The values below are calculated with PBEsol+D3(BJ) in GPAW and cover the band gaps of 9 crystals of space group P31m. The calculations start from structures relaxed with PBEsol. Only the mean atomic mass derives from the formula itself, not from the calculations.

| crystal | band gap (eV) | mean atomic mass (u) |
|---|---|---|
| Cd5SnO6 | 0.00 | 64.73 |
| ZnCd5O6 | 0.00 | 60.29 |
| Cd5CuO6 | 0.00 | 60.13 |
| MgCd5O6 | 0.16 | 56.86 |
| Al3GaB2As6 | 0.55 | 51.82 |
| Al3GaB2P6 | 0.83 | 29.84 |
| Mg3ZnCd2Se3S3 | 1.55 | 58.02 |
| Mg3Zn2CdSe3S3 | 1.73 | 54.10 |
| Mg5ZnO6 | 2.93 | 23.57 |

Averaged over the 4 crystals that contain magnesium, the band gap is 1.59 eV, compared with 0.28 eV for the rest. A larger band gap largely goes together with a lower mean atomic mass, though not for every pair of crystals. The tendency does not hold for Mg3ZnCd2Se3S3 and Al3GaB2As6. With a band gap of 1.55 eV, Mg3ZnCd2Se3S3 exceeds Al3GaB2As6 (0.55 eV) in this respect, but its mean atomic mass of 58.02 u is higher than that of Al3GaB2As6, which is 51.82 u.